### Calculated Poisson's ratio, lattice parameter a, elastic constant C11 and Young's modulus of crystals with the rock-salt structure

The following table holds calculated Poisson's ratio, lattice parameter a, elastic constant C11 and Young's modulus for 16 crystals with the rock-salt structure. The calculations used PET-OMAD-S and were run in UPET 0.3.1.

| crystal | Poisson's ratio | a (Å) | C11 (GPa) | Young's modulus (GPa) |
|---|---|---|---|---|
| PdSe | 0.401 | 5.1914 | 245.39 | 70.52 |
| KF | 0.260 | 5.3091 | 66.08 | 45.14 |
| NiSe | 0.375 | 4.8970 | 258.51 | 96.98 |
| SnAs | 0.314 | 5.7106 | 134.70 | 77.20 |
| SrSe | 0.229 | 6.1972 | 98.92 | 65.73 |
| YN | 0.193 | 4.8550 | 329.20 | 289.49 |
| YSe | 0.358 | 5.6896 | 201.45 | 65.51 |
| TiAs | 0.273 | 5.1218 | 281.55 | 165.01 |
| PtSe | 0.405 | 5.2115 | 275.98 | 81.75 |
| MgSe | 0.226 | 5.4465 | 124.71 | 103.77 |
| ZnO | 0.318 | 4.2674 | 238.88 | 187.96 |
| SnC | 0.209 | 4.7421 | 270.74 | 265.82 |
| KI | 0.307 | 7.0064 | 27.89 | 14.16 |
| GeSe | 0.300 | 5.5612 | 170.49 | 84.51 |
| CdTe | 0.316 | 5.9939 | 103.61 | 54.35 |
| ZrC | 0.245 | 4.6685 | 493.01 | 351.33 |

On the whole, a larger lattice parameter a goes with a lower Young's modulus. Compare SnAs and KF: the first has the larger lattice parameter a, 5.7106 Å against 5.3091 Å, but its Young's modulus is higher, 77.20 GPa against 45.14 GPa.